For 16 crystals that contain antimony, we calculated the longitudinal speed of sound and Debye temperature with MACE-MPA-0 as implemented in MACE.

| crystal | structure | longitudinal speed of sound (km/s) | elastic Debye temperature (K) |
|---|---|---|---|
| NaSbO3 | cubic perovskite | 7.405 | 626.2 |
| Li3V2SbO6 | C2/m | 5.718 | 434.4 |
| Zr10SiSb6As | P-31m | 5.440 | 371.5 |
| MnCo2Sb | Heusler | 5.132 | 348.7 |
| KSbO2 | R-3m | 4.979 | 340.1 |
| TiRuSb2O6 | C2/m | 5.081 | 334.9 |
| Al2Ga4Sb2AsP3 | Cm | 5.236 | 330.7 |
| Mg6Sb3As | R-3m | 4.318 | 246.5 |
| ScHf5FeSb2 | Amm2 | 3.902 | 246.4 |
| Ga3In5Sb4P4 | Pm | 4.099 | 233.4 |
| AlGa3InSb5 | Imm2 | 3.934 | 227.2 |
| AlGaIn2Sb4 | Amm2 | 3.777 | 208.5 |
| Ga3In2Sb5 | R3m | 3.703 | 208.2 |
| GaIn2Sb3 | Pm | 3.587 | 195.9 |
| GaIn3Sb4 | P-43m | 3.548 | 191.7 |
| InBSb2 | R3m | 3.152 | 176.3 |

Of all crystals listed, NaSbO3 has the highest longitudinal speed of sound (7.405 km/s), while InBSb2 has the lowest longitudinal speed of sound (3.152 km/s). In most cases, the crystals with the higher Debye temperature also have the higher longitudinal speed of sound. KSbO2 and Al2Ga4Sb2AsP3 run against this tendency. KSbO2 has the higher Debye temperature of the two (340.1 K against 330.7 K), yet its longitudinal speed of sound is lower (4.979 km/s against 5.236 km/s). Averaged over the 4 crystals that contain oxygen, the longitudinal speed of sound is 5.796 km/s, against 4.152 km/s for the rest.